Debye temperature and elastic constant C11 for a set of crystals of two elements

The table below gives Debye temperature and elastic constant C11 for 11 crystals of two elements, calculated with PBEsol using VASP. The mean atomic mass is included for reference. It follows from the formula and involves no calculation of the crystal.

```
crystal,mean atomic mass (u),elastic Debye temperature (K),C11 (GPa)
SrIr2 (cubic Laves),157.35,258.3,234
Hf2Ga (I4/mcm),142.23,290.6,190
BaRh2 (cubic Laves),114.38,230.7,152
BeAu (CsCl type),102.99,286.3,219
IrO2 (Pa-3),74.74,537.1,497
WN2 (P-6m2),70.62,686.4,616
FeCo (WC type),57.39,622.4,548
TiCo (CsCl type),53.40,397.9,232
CaNi2 (cubic Laves),52.49,383.7,155
Al2Cu (CdI2 type),39.17,480.2,149
CO2 (P4_32_12),14.67,1085.7,344
```

Across the table, a higher mean atomic mass tends to go with a lower Debye temperature. Compare IrO2 with CaNi2. Although IrO2 has the higher mean atomic mass (74.74 u, against 52.49 u), its Debye temperature of 537.1 K is higher than the 383.7 K of CaNi2. The same happens for WN2 and Al2Cu. Although WN2 has a higher mean atomic mass (70.62 u, against 39.17 u for Al2Cu), its Debye temperature is higher, at 686.4 K compared with 480.2 K. The Debye temperature ranges from 230.7 K for BaRh2 to 1085.7 K for CO2.